**Crystals of two elements: computed net spin moments per atom**

For 10 crystals of two elements, the net spin moments per atom were computed with HSEsol in VASP 6.6.1. The table shows them. The geometries come from a prior relaxation with PBEsol. The mean atomic masses are taken from the formulas and were not calculated.

| crystal | mean atomic mass (u) | net moment per atom (μB) |
|---|---|---|
| MnTe (Cmc2_1) | 91.3 | 0.0 |
| EuH2 (fluorite) | 51.3 | 2.3 |
| CrO2 (P4_2/mnm) | 28.0 | 0.7 |
| PrO2 (fluorite) | 57.6 | 0.3 |
| Gd2O3 (P-4m2) | 72.5 | 2.8 |
| CoNi (P4/mmm) | 58.8 | 1.3 |
| VO2 (C2/m) | 27.6 | 0.3 |
| FeSe (NiAs type) | 67.4 | 1.7 |
| FeS (rock salt) | 44.0 | 2.0 |
| CoS2 (Pa-3) | 41.0 | 0.3 |

Sorting by mean atomic mass does not sort the net spin moment per atom in any recognizable way. Of the crystals in the table, Gd2O3 has the largest net spin moment per atom, 2.8 μB, and MnTe the smallest net spin moment per atom, 0.0 μB.